For 7 crystals of space group P6_3/mmc, the maximum zone-centre phonon frequency without LO shift and formation energy below were calculated with r2SCAN+D3(BJ) in VASP. Mean atomic masses are taken from the formula and were not calculated.

```
crystal,"max. phonon at Γ, no LO shift (cm⁻¹)",formation energy (eV/atom),mean atomic mass (u)
GeC,869,0.818,42.3
InTe,207,-0.449,121.2
WSe2,311,-0.614,113.9
InSe,229,-0.664,96.9
MoSe2,357,-0.752,84.6
MoS2,476,-1.055,53.4
TaS2,407,-1.261,81.7
```

The formation energy is highest for GeC (0.818 eV/atom) and lowest for TaS2 (-1.261 eV/atom). No clear trend links mean atomic mass and formation energy across these crystals.